The 6 nitrogen-doped crystals in the following table are characterised by their maximum atomic spin moment and gap between filled and empty levels, each value being the result of a calculation with r2SCAN+D3(BJ) in VASP 6.6.1.

| crystal | crystal structure | defect | max. spin moment of an atom (μB) | gap between filled and empty levels (eV) |
|---|---|---|---|---|
| MgSnO2 | Cm | N-doped, cell of 32 atoms | 0.20 | 0.3 |
| Mg2H2O3 | P-3m1 | N-doped, cell of 28 atoms | 0.57 | 1.2 |
| TiS3 | P2_1/m | N-doped, cell of 32 atoms | 0.09 | 0.0 |
| HgO | Pnma | N-doped, cell of 32 atoms | 0.59 | 1.3 |
| GaInSeS | R3m | N-doped, cell of 32 atoms | 0.46 | 0.1 |
| AlClO | Pmmn | N-doped, cell of 24 atoms | 0.51 | 1.6 |

- The maximum atomic spin moments range from 0.09 μB for N-doped TiS3 up to 0.59 μB for N-doped HgO.
- Comparing the maximum atomic spin moment with the gap between filled and empty levels, one finds that the two mostly rise together, a larger maximum atomic spin moment going with a larger gap between filled and empty levels in most of the table.
- A departure from this tendency is seen for N-doped Mg2H2O3 and N-doped AlClO. Of the two, N-doped Mg2H2O3 has the larger maximum atomic spin moment, 0.57 μB compared with 0.51 μB, whereas its gap between filled and empty levels, 1.2 eV, is smaller than the 1.6 eV of N-doped AlClO.